The table lists band gaps for 18 crystals of space group Pm that contain oxygen, calculated with r2SCAN in VASP 6.6.1. Structure relaxation precedes these calculations and uses PBE. Mean atomic masses come from the chemical formulas, not from the calculations.

| crystal | mean atomic mass (u) | band gap (eV) |
|---|---|---|
| Y2SiGeO7 | 36 | 4.73 |
| La3LuO6 | 69 | 4.19 |
| SrZrHfPbO6 | 66 | 3.73 |
| In2SiGeO7 | 40 | 2.22 |
| CrInH2O4 | 29 | 2.20 |
| MgGeO2 | 32 | 1.60 |
| MgZn7O8 | 38 | 1.43 |
| MgSnO2 | 44 | 0.89 |
| Hf2TiVO8 | 49 | 0.81 |
| WSi2PbO8 | 48 | 0.72 |
| MgCuO2 | 30 | 0.00 |
| NbV2MoO8 | 35 | 0.00 |
| YAuH2O4 | 44 | 0.00 |
| Ba2VSbO6 | 54 | 0.00 |
| Zn5Hg3O8 | 66 | 0.00 |
| TaBiP2O10 | 44 | 0.00 |
| TaBiAs2O10 | 50 | 0.00 |
| TaBiSb2O10 | 57 | 0.00 |

The band gap and the mean atomic mass show no clear relation here.